## Calculated values of electron affinity and ionisation energy across films that contain magnesium

The table below collects the electron affinity and ionisation energy for 9 films that contain magnesium. Every value comes from a PBE calculation carried out in Quantum ESPRESSO.

```
crystal          crystal structure                     film  electron affinity (eV)  ionisation energy (eV)
CaMgC4(010)                     Cm                    5.5 Å                    3.41                   5.880
MgSiN2(11-20)                 P3m1                    7.8 Å                    3.11                   4.815
MgV2O6(010)                   C2/m                    3.5 Å                    4.91                   7.351
Mg2PCl(11-20)                 P3m1                    9.9 Å                    3.54                   5.057
Mg2As2O7(110)                 C2/m                    5.2 Å                    4.48                   7.627
MgZrN2(11-20)                 R-3m                    8.0 Å                    2.97                   3.783
Mg2Zn2ClF7(100)                  –  13 Å, Cl at the surface                    5.44                   6.914
SrMgTeSe(11-20)                R3m                    8.7 Å                    2.76                   4.580
MgZnF4(100)                      –   13 Å, F at the surface                    4.67                   8.998
```

The ionisation energy is highest for MgZnF4(100), with 8.998 eV, and lowest for MgZrN2(11-20), with 3.783 eV. The electron affinities and ionisation energies in the table broadly rise together, so that a crystal with a larger electron affinity usually also has a higher ionisation energy. One departure from this trend is Mg2Zn2ClF7(100): its electron affinity of 5.44 eV is larger than that of Mg2As2O7(110) (4.48 eV), yet its ionisation energy, 6.914 eV, is lower than the 7.627 eV of Mg2As2O7(110).